The following table summarizes the formation energy, volume per atom, maximum atomic spin moment and band gap on the k-point mesh of 9 crystals that contain hafnium, as calculated with VASP 6.6.1 at the PBE+U level. Gaps under 0.1 eV are given as zero.

```
crystal      structure  formation energy (eV/atom)  volume per atom (Å³)  max. spin moment of an atom (μB)  gap on the k-point mesh (eV)
HfCr4Pb5O15       Cmm2                      −1.993                 13.09                              2.89                           0.6
RbHfCoF7          Cmcm                      −3.442                 14.85                              2.80                           3.3
HfV2SnO8         I-42m                      −2.574                 10.65                              1.08                           0.2
GdHf2SiC          Cmcm                      −0.375                 19.58                              6.93                           0.0
Hf2MnAg2F14       C2/m                      −3.148                 15.22                              4.47                           0.0
NaHfFeO4        Pmc2_1                      −2.732                 11.72                              4.31                           2.2
Ba4HfV3O12        Cmmm                      −3.081                 13.38                              1.47                           0.1
Hf2MnTl2F14       C2/m                      −3.315                 16.51                              4.69                           0.2
LiHf2MnF11          Cm                      −3.839                 14.21                              4.69                           5.1
```

A tendency for the volume per atom to be larger in crystals whose maximum atomic spin moment is larger can be seen in the table. This tendency does not hold for NaHfFeO4 and RbHfCoF7. Although NaHfFeO4 has the larger maximum atomic spin moment of the two (4.31 μB against 2.80 μB), its volume per atom, 11.72 Å³, is smaller than that of RbHfCoF7, 14.85 Å³.